**Nitrogen vacancies: calculated maximum shift of a host atom and outward shift of the neighbours**

The following table summarises the maximum shift of a host atom and outward shift of the neighbours of 7 nitrogen vacancies, each calculated with PET-OMat-S+D3(BJ) as implemented in UPET 0.3.1.

```
crystal	crystal structure	defect	max. shift of a host atom (Å)	mean outward shift of neighbours (Å)
Y2Sc2AlN5	Cm	N vacancy (next to 1 Al), cell of 29 atoms	0.39	0.37
Si5GeN8	F-43m	N vacancy (next to 4 Si), cell of 27 atoms	0.08	0.03
Al3NO3	R-3m	N vacancy, cell of 55 atoms	0.13	0.01
Al2InN3	Cm	N vacancy (site 1 of 6), cell of 35 atoms	0.50	0.05
Si2GeN4	Pm	N vacancy (site 1 of 8), cell of 27 atoms	0.29	-0.05
SiGe5N8	Pm	N vacancy (site 8 of 8), cell of 27 atoms	0.08	-0.07
Sc3InN4	Pm-3m	N vacancy (next to 6 Sc), cell of 31 atoms	0.07	0.07
```

Among the crystals in the table, the N vacancy in Al2InN3 has the largest maximum shift of a host atom (0.50 Å) and the N vacancy in Sc3InN4 has the smallest maximum shift of a host atom (0.07 Å). We find no clear connection between the outward shift of the neighbours and the maximum shift of a host atom for these crystals. The mean maximum shift of a host atom is 0.34 Å for the 3 crystals that contain aluminium and 0.13 Å for all other entries.